## Crystals of space group F-43m that contain nitrogen: effective electron mass, lattice parameter a and minimum direct gap

Here we collect calculated values of the effective electron mass, lattice parameter a and minimum direct gap for 9 crystals of space group F-43m that contain nitrogen. Every value comes from PBE calculations run in VASP.

```
crystal      electron mass (mₑ)   a (Å)  minimum direct gap (eV)
Ge5SnN8                    0.15  8.4686                     1.41
Zr5SnN8                    0.50  9.1648                     0.94
Hf5SnN8                    0.37  9.0786                     0.91
Ti5SiN8                    0.26  8.3863                     0.42
SiGe5N8                    0.39  8.2251                     1.91
MgSc2N2F2                  0.47  9.1054                     2.20
Zr5SiN8                    0.27  8.9590                     0.94
MgSc4ZnN4F4                0.40  9.0631                     1.91
MgAl2N2F2                  0.27  8.5899                     0.94
```

The lattice parameter a and the effective electron mass tend to rise together: a larger lattice parameter a mostly goes with a larger effective electron mass. The trend does not hold for Zr5SiN8 and SiGe5N8. Although the lattice parameter a of Zr5SiN8 is larger (8.9590 Å against 8.2251 Å), its effective electron mass of 0.27 mₑ is smaller than the 0.39 mₑ of SiGe5N8.

Bear in mind that such calculations say nothing about whether each of these crystals can be made. Some are known only on paper.